**The maximum atomic spin moment, maximum gap near the Fermi level and distance to the site's neighbours of point defects in crystals that contain bromine**

Here we report calculated maximum atomic spin moment, maximum gap near the Fermi level and distance to the site's neighbours for 11 point defects in crystals that contain bromine. All values come from r2SCAN calculations run in the unnamed code.

| crystal | crystal structure | defect | max. spin moment of an atom (μB) | max. gap near the Fermi level (eV) | mean distance to neighbours (Å) |
|---|---|---|---|---|---|
| BiSb3Br4O4 | – | Sn-doped, sheet, cell of 24 atoms | 0.165 | 0.89 | 2.21 |
| K2BrClO6 | R3m | Se-doped, cell of 40 atoms | 0.173 | 3.38 | 1.66 |
| KZn2BBr2O3 | R32 | As-doped, cell of 36 atoms | 0.247 | 2.00 | 2.03 |
| LaBr2Cl | Pm | 25% Ca | 0.312 | 3.51 | 3.08 |
| CsAuBr3 | I4/mmm | Te-doped, cell of 30 atoms | 0.315 | 1.07 | 2.53 |
| CdSbS2Br | C2/m | 25% Se | 0.553 | 1.10 | 2.70 |
| SrHBr | P4/nmm | S-doped, cell of 48 atoms | 0.603 | 3.26 | 3.10 |
| Cs2SnI5Br | I4mm | Nb-doped, cell of 36 atoms | 0.651 | 0.66 | 2.78 |
| YBi2BrO4 | P4/mmm | S-doped, cell of 32 atoms | 0.658 | 1.35 | 3.65 |
| Pb2BrClF2 | P4mm | S-doped, cell of 24 atoms | 0.732 | 2.08 | 3.10 |
| NiBr2 | – | Te-doped, sheet, cell of 36 atoms | 1.539 | 0.96 | 2.61 |

Broadly, where the distance to the site's neighbours is larger, the maximum atomic spin moment is larger too. The trend does not hold for S-doped SrHBr and Te-doped NiBr2. Although the distance to the site's neighbours of S-doped SrHBr is larger (3.10 Å versus 2.61 Å), its maximum atomic spin moment (0.603 μB) is smaller than that of Te-doped NiBr2 (1.539 μB). The 4 crystals that contain oxygen have a mean maximum atomic spin moment of 0.311 μB, compared with 0.672 μB for the rest. Looking at the maximum atomic spin moment, the largest value belongs to Te-doped NiBr2 (1.539 μB) and the smallest to Sn-doped BiSb3Br4O4 (0.165 μB).